Here are calculated values for 10 films that contain arsenic, covering minimum direct gap and mean nearest-neighbour distance, obtained with PBE using VASP.

```
crystal            crystal structure    film  minimum direct gap (eV)  mean nearest-neighbour distance (Å)
In2SbAs(100)                  Pmn2_1   4.5 Å                     1.41                                2.688
Mg2AsI(11-20)                    R3m  11.2 Å                     1.26                                2.610
Ga2In3As5(100)                 I-4m2   6.4 Å                     0.71                                2.583
Cd2AsCl(11-20)                  P3m1   4.5 Å                     2.03                                2.563
Ga4InSb2As3(010)                Imm2   4.3 Å                     0.53                                2.519
AlGa2InAs4(11-20)                R3m  10.3 Å                     0.88                                2.496
GaIn2As2P(11-20)                P3m1   4.2 Å                     1.76                                2.482
Al3SbAs2(11-20)                 P3m1   4.2 Å                     1.89                                2.461
Ga3As2P(010)                    Imm2   6.0 Å                     0.91                                2.424
Al4SbAsP2(010)                    Cm  10.1 Å                     0.91                                2.412
```

Cd2AsCl(11-20) has the largest minimum direct gap in the table at 2.03 eV, while Ga4InSb2As3(010) has the smallest at 0.53 eV. In this table the minimum direct gap and the mean nearest-neighbour distance show no clear relation to each other. For the 5 crystals that contain gallium, the mean minimum direct gap is 0.96 eV. The rest of the table averages 1.50 eV.